Point defects in crystals that contain antimony: change in volume per atom, density of states near the Fermi level and distance to the site's neighbours

Below are 9 point defects in crystals that contain antimony with their change in volume per atom, density of states near the Fermi level and distance to the site's neighbours. We computed them with rev-vdW-DF2, using VASP.

| crystal | crystal structure | defect | change in volume (%) | DOS within 0.4 eV of the Fermi level (states/eV per atom) | mean distance to neighbours (Å) |
|---|---|---|---|---|---|
| ScGeSbTe4 | R3m | As-doped, cell of 28 atoms | −2.16 | 0.134 | 2.673 |
| Ca3Au3Sb2P | P-6 | 25% S | −0.96 | 0.186 | 2.954 |
| BSbN2 | P3m1 | C-doped, cell of 32 atoms | −0.61 | 0.129 | 1.697 |
| AlAgSb2Te5 | P3m1 | Zn-doped, cell of 36 atoms | −0.07 | 0.290 | 2.919 |
| NbSbI | P-6m2 | 25% Te | 0.43 | 0.662 | 2.762 |
| PtGeSb2Te5 | P3m1 | 25% Sn | 0.53 | 0.486 | 3.133 |
| AuGe2SbTe5 | P3m1 | Pb-doped, cell of 36 atoms | 0.59 | 0.510 | 3.188 |
| GaIn3Bi3Sb | Pmm2 | 16.7% Sn | 0.71 | 0.348 | 3.511 |
| GaBSbN | R3m | Zn-doped, cell of 28 atoms | 3.01 | 0.175 | 1.938 |

Crystals with a larger distance to the site's neighbours mostly have a higher density of states near the Fermi level as well. GaIn3Bi3Sb with 16.7% Sn and NbSbI with 25% Te break the trend. With 3.511 Å, the distance to the site's neighbours of GaIn3Bi3Sb with 16.7% Sn is larger than the 2.762 Å of NbSbI with 25% Te. The density of states near the Fermi level of GaIn3Bi3Sb with 16.7% Sn is lower, though: 0.348 states/eV per atom against 0.662 states/eV per atom.